We ran optB88-vdW in CP2K on 16 point defects in crystals that contain sulfur. What came out is the distance to the site's neighbours and change in volume per atom you see in the table.

| crystal | crystal structure | defect | mean distance to neighbours (Å) | change in volume (%) |
|---|---|---|---|---|
| Se5S | P1 | 6.67% Sb | 2.696 | 0.2 |
| WMoS4 | Pmma | N-doped, cell of 24 atoms | 2.017 | -1.4 |
| TaWTeS3 | P3m1 | 16.7% Cl | 2.554 | -0.3 |
| ReWMo2S8 | Pmm2 | 6.25% P | 2.450 | -1.2 |
| Cd6Se5S | Cm | 10% Cl | 2.825 | 1.5 |
| NbSnS4 | P-3m1 | Al-doped, cell of 24 atoms | 2.435 | -3.8 |
| TaNbS8 | P422 | 6.25% Se | 2.355 | 1.1 |
| Ir3S8 | R-3 | P-doped, cell of 33 atoms | 2.329 | -0.5 |
| NbW2MoS8 | P-6m2 | 12.5% Sb | 3.038 | 4.0 |
| PtS2 | CdI2 type | 5.56% Sb | 2.662 | 0.4 |
| NbWTe2S2 | P-6m2 | Re-doped, cell of 24 atoms | 2.454 | 0.5 |
| HfSnS4 | P2/m | Nb-doped, +1.5% biaxial strain in the (100) plane, cell of 24 atoms | 2.495 | -0.1 |
| ZrTiS4 | P-3m1 | 6.25% As, +1% biaxial strain in the (0001) plane | 2.600 | -0.7 |
| MoS2 | P6_3/mmc | 25% Cl | 2.585 | 1.4 |
| TaS2 | P6_3/mmc | Te-doped, cell of 24 atoms | 2.824 | 3.5 |
| CdPbTeS | R3m | Al-doped, cell of 28 atoms | 2.922 | 1.0 |

Which crystal has the largest distance to the site's neighbours? That's NbW2MoS8 with 12.5% Sb, at 3.038 Å. The smallest belongs to N-doped WMoS4, at 2.017 Å. Put the change in volume per atom next to the distance to the site's neighbours. Mostly, when one goes up, so does the other. But look at TaNbS8 with 6.25% Se and ZrTiS4 with 6.25% As. TaNbS8 with 6.25% Se has the larger change in volume per atom, 1.1 % against -0.7 %. Yet its distance to the site's neighbours is smaller: 2.355 Å against 2.600 Å.